The table below gives the elastic constant C11, mean nearest-neighbour distance and elastic constant C12 of 15 crystals of space group P4/mmm, calculated with PBE in the unnamed code. Unlike the other values, the mean atomic mass is fixed by the formula and was not calculated.

```
crystal    C11 (GPa)  mean nearest-neighbour distance (Å)  C12 (GPa)  mean atomic mass (u)
ZrHfC2           451                                 2.34      130.5                    73
Na2TiMoO6        388                                 2.05       73.9                    29
TiAlC2           377                                 2.15      153.0                    25
La2YAl3O9        335                                 2.04      127.2                    39
V2SiC            320                                 2.27      172.8                    35
HfTiPb2O6        284                                 2.16      118.6                    74
KScTi2O6         273                                 2.07      125.1                    28
BaSrPb2O6        206                                 2.33       49.3                    74
Y2Al8Co          183                                 2.75       38.8                    41
MgZnS2           147                                 2.58       39.4                    38
Li2ZnSeO         120                                 2.16       35.9                    35
MgZnSe2          113                                 2.72       38.1                    62
Sn2SeS            89                                 2.98       50.4                    87
CuSnPF            87                                 2.26       33.8                    58
MgZnTe2           75                                 2.93       40.8                    86
```

- Where the elastic constant C11 is higher, the elastic constant C12 is generally higher too.
- Compare Y2Al8Co with Sn2SeS: the elastic constant C11 is 183 GPa for Y2Al8Co and 89 GPa for Sn2SeS, so higher for Y2Al8Co, whereas the elastic constant C12 of Y2Al8Co, 38.8 GPa, is lower than that of Sn2SeS, 50.4 GPa.
- Li2ZnSeO and MgZnTe2 likewise break the trend. The elastic constant C11 of Li2ZnSeO is higher, at 120 GPa compared with 75 GPa, whereas its elastic constant C12 is lower: 35.9 GPa against 40.8 GPa for MgZnTe2.
- Down the group the elastic constant C12 changes direction along the way (MgZnS2 39.4 GPa, MgZnSe2 38.1 GPa, MgZnTe2 40.8 GPa).